### Comparing ionisation energy, electron affinity and minimum direct gap in films that contain selenium

We calculated the ionisation energy, electron affinity and minimum direct gap of 9 films that contain selenium with MS2, using VASP 6.6.1. The results are shown in the table below. These calculations did not relax the structures themselves. The structures had already been relaxed with r2SCAN.

| crystal | crystal structure | film | ionisation energy (eV) | electron affinity (eV) | minimum direct gap (eV) |
|---|---|---|---|---|---|
| InAgSe2(110) | I-42d | 13.1 Å | 5.71 | 4.652 | 1.05 |
| Na2Se(110) | antifluorite | 19.3 Å | 4.73 | 2.279 | 2.56 |
| Pb2SeS(110) | P4/mmm | 12.0 Å | 4.54 | 3.198 | 1.34 |
| CaSe(110) | rock salt | 12.5 Å | 4.52 | 2.234 | 2.37 |
| CdSe(10-10) | wurtzite | 11.4 Å | 5.84 | 4.404 | 1.44 |
| Cd2SeS(11-20) | P3m1 | 8.4 Å | 6.14 | 4.120 | 2.03 |
| Tl3AsSe2S(010) | Cm | 14.4 Å | 4.72 | 3.497 | 1.23 |
| CdHgSeS(11-20) | R3m | 8.5 Å | 5.78 | 4.523 | 1.25 |
| MgCdSeS(11-20) | P3m1 | 6.2 Å | 6.10 | 3.441 | 2.66 |

Among these crystals, the electron affinity is largest for InAgSe2(110), where it reaches 4.652 eV. It is smallest for CaSe(110), at 2.234 eV. In this table, a larger minimum direct gap mostly comes with a smaller electron affinity. We should read this as a tendency, since not every pair of crystals follows it. CdSe(10-10) does not follow this pattern. Its minimum direct gap of 1.44 eV is larger than the 1.23 eV of Tl3AsSe2S(010), yet its electron affinity, 4.404 eV, is larger than that of Tl3AsSe2S(010) (3.497 eV). Let us look at one more case that does not follow the pattern. For Cd2SeS(11-20) the minimum direct gap is 2.03 eV and for Pb2SeS(110) it is 1.34 eV, so Cd2SeS(11-20) has the larger minimum direct gap. Even so, its electron affinity of 4.120 eV is larger than the value of 3.198 eV for Pb2SeS(110). For Tl3AsSe2S(010) the minimum direct gap is 1.23 eV, and for CdHgSeS(11-20) it is 1.25 eV, which is very close. The electron affinity of the two is not close at all: 3.497 eV compared with 4.523 eV. We can split the table into two groups. The 4 crystals that contain cadmium have an average electron affinity of 4.122 eV, and the other crystals average 3.172 eV.